## Substitution energy and density of states near the Fermi level for a set of lead-doped crystals

For 10 lead-doped crystals, the table gives the substitution energy and density of states near the Fermi level. These are calculated values, obtained with PBEsol in Quantum ESPRESSO 7.5.

```
crystal	crystal structure	defect	substitution energy (eV)	DOS within 0.4 eV of the Fermi level (states/eV per atom)
Ta2NbN3	P-6	Pb-doped, cell of 36 atoms	5.5	0.159
Mg2WB6	P6/mmm	Pb-doped, cell of 36 atoms	3.7	0.234
TaNbSi2	Pmm2	Pb-doped, cell of 32 atoms	3.4	0.458
AlPt	P2_13	Pb-doped, cell of 32 atoms	3.0	0.135
Hf3Ru3As2P	P-6	Pb-doped, cell of 27 atoms	2.7	0.472
SrAl2Si2	P-3m1	Pb-doped, cell of 30 atoms	1.2	0.172
InAg3	Cu3Au type	Pb-doped, cell of 32 atoms	0.7	0.325
Nb3Bi	Pm-3n	Pb-doped, cell of 32 atoms	0.3	0.798
RuBiO3	R3c	Pb-doped, cell of 30 atoms	0.0	0.629
MgSc2Ga2	P4/mbm	Pb-doped, cell of 30 atoms	-0.2	0.646
```

The highest density of states near the Fermi level in the table belongs to Pb-doped Nb3Bi, at 0.798 states/eV per atom. At the other end, Pb-doped AlPt has the lowest density of states near the Fermi level, at 0.135 states/eV per atom. Crystals with a higher substitution energy tend to have a lower density of states near the Fermi level, though the trend has exceptions. Pb-doped TaNbSi2 runs against this trend. Its substitution energy is higher than that of Pb-doped SrAl2Si2 (3.4 eV against 1.2 eV), yet its density of states near the Fermi level is higher (0.458 states/eV per atom against 0.172 states/eV per atom).

The defects are neutral, and their energies are for atoms exchanged with the pure elements.